### Results for crystals of space group P6_3/mmc: maximum zone-centre phonon frequency without LO shift and elastic constant C11

The table lists maximum zone-centre phonon frequency without LO shift and elastic constant C11 for 14 crystals of space group P6_3/mmc, calculated with PET-OMAD-S in UPET.

| crystal | max. phonon at Γ, no LO shift (cm⁻¹) | C11 (GPa) |
|---|---|---|
| Cd2Bi | 115 | 52 |
| BaHgAs | 125 | 47 |
| KNa2 | 138 | 9 |
| SrMg2 | 236 | 42 |
| KZnAs | 242 | 101 |
| Sc2Ge | 259 | 136 |
| AlInSe3 | 361 | 89 |
| LiLaSi | 407 | 110 |
| Nb2SiAs | 420 | 207 |
| NaLiS2 | 468 | 55 |
| RuMoN2 | 585 | 458 |
| Hf4AlC3 | 627 | 321 |
| CoAgO2 | 647 | 304 |
| InSiB | 783 | 194 |

Crystals with a higher elastic constant C11 tend to have a higher maximum zone-centre phonon frequency without LO shift as well. The tendency does not hold for Sc2Ge compared with NaLiS2. With elastic constant C11 values of 136 GPa and 55 GPa, their maximum zone-centre phonon frequencies without LO shift are 259 cm⁻¹ and 468 cm⁻¹, so the maximum zone-centre phonon frequency without LO shift of Sc2Ge is lower. The elastic constant C11 ranges from 9 GPa for KNa2 to 458 GPa for RuMoN2.